The table below lists the band gap and maximum atomic spin moment of 10 crystals of four elements, calculated with r2SCAN+rVV10 in the unnamed plane-wave code. The structures used here come from an earlier relaxation with r2SCAN, a different method. The mean atomic mass is not a calculated result. It follows directly from the formula.

```
crystal               band gap (eV)  max. spin moment of an atom (μB)  mean atomic mass (u)
La2MnGaO6 (R-3)                 0.0                              3.51                 49.85
MnFeNi3Pd3 (Pmmm)               0.0                              3.99                 75.77
Ti4Al3CoCu8 (P4/mmm)            0.0                              1.81                 52.48
VCo2SiGe (Cmcm)                 0.0                              2.08                 53.90
FeCu2GeSe4 (I-42m)              0.2                              3.28                 71.43
CrIn2TeO8 (Cmmm)                0.3                              1.83                 44.77
LaMnSbO (P4/nmm)                0.7                              4.07                 82.90
Na4CuPdF8 (P-1)                 1.2                              0.76                 29.57
KHf2FeO6 (Amm2)                 1.3                              3.68                 54.79
Ti2CoNiO6 (R3)                  1.4                              2.52                 30.94
```

Start with the extremes: the maximum atomic spin moment is largest for LaMnSbO, at 4.07 μB, and smallest for Na4CuPdF8, at 0.76 μB. As a rule, the higher the mean atomic mass, the larger the maximum atomic spin moment, though not without exceptions. Ti2CoNiO6 and Ti4Al3CoCu8 break the rule: Ti4Al3CoCu8 has a higher mean atomic mass (52.48 u against 30.94 u) and still a smaller maximum atomic spin moment (1.81 μB against 2.52 μB). With 53.90 u and 54.79 u, VCo2SiGe and KHf2FeO6 are close in mean atomic mass, yet their maximum atomic spin moment is quite different, 2.08 μB and 3.68 μB. Mean maximum atomic spin moment: 3.86 μB for the 3 crystals that contain manganese, 2.28 μB for all others.